Data on crystals of four elements: density and Poisson's ratio

The table below lists the density and Poisson's ratio of 17 crystals of four elements, all calculated with SevenNet-0 in SevenNet.

| crystal | structure | density (g/cm³) | Poisson's ratio |
|---|---|---|---|
| HfNbRu2Mo4 | P4/mmm | 11.0 | 0.455 |
| Al4Ni2IrRu | R-3m | 8.3 | 0.406 |
| PdPt2RuGe4 | Pm | 11.1 | 0.401 |
| Ni3PtSi2Ge2 | Pm | 8.7 | 0.398 |
| HfTaVN3 | P-6 | 11.0 | 0.396 |
| CoNi2PtSi4 | Pm | 7.8 | 0.371 |
| Fe2Ni2AuPt3 | Pmm2 | 15.2 | 0.366 |
| NbMoCN | P3m1 | 8.2 | 0.354 |
| CaMgCdO3 | C2/m | 4.2 | 0.345 |
| ScAlIn2O4 | P-3m1 | 5.5 | 0.339 |
| NaFeAsO4 | Pnma | 4.0 | 0.329 |
| Th2SiGeTe2 | P4/mmm | 8.4 | 0.324 |
| Al5Ga3SbP7 | Cm | 3.3 | 0.320 |
| YScSi2O7 | C2/m | 3.6 | 0.319 |
| Ba2ZrTaO6 | P4/mmm | 7.2 | 0.289 |
| Ca2TaAlO6 | Fm-3m | 5.5 | 0.270 |
| Sr3BPO3 | P6_3/mmc | 3.7 | 0.255 |

In general, a higher density goes along with a higher Poisson's ratio in this set. The tendency does not hold for every pair. Fe2Ni2AuPt3 has the higher density (15.2 g/cm³ against 8.3 g/cm³ for Al4Ni2IrRu), yet its Poisson's ratio of 0.366 is lower than that of Al4Ni2IrRu, at 0.406. A further exception concerns Ba2ZrTaO6 and NaFeAsO4: Ba2ZrTaO6 has the higher density of the two, 7.2 g/cm³ against 4.0 g/cm³, yet its Poisson's ratio is lower than that of NaFeAsO4, with 0.289 compared with 0.329. Similar densities, 8.3 g/cm³ for Al4Ni2IrRu and 8.4 g/cm³ for Th2SiGeTe2, go here with distinctly different Poisson's ratios, 0.406 and 0.324. Among the entries, Fe2Ni2AuPt3 has the highest density at 15.2 g/cm³, while Al5Ga3SbP7 has the lowest, at 3.3 g/cm³.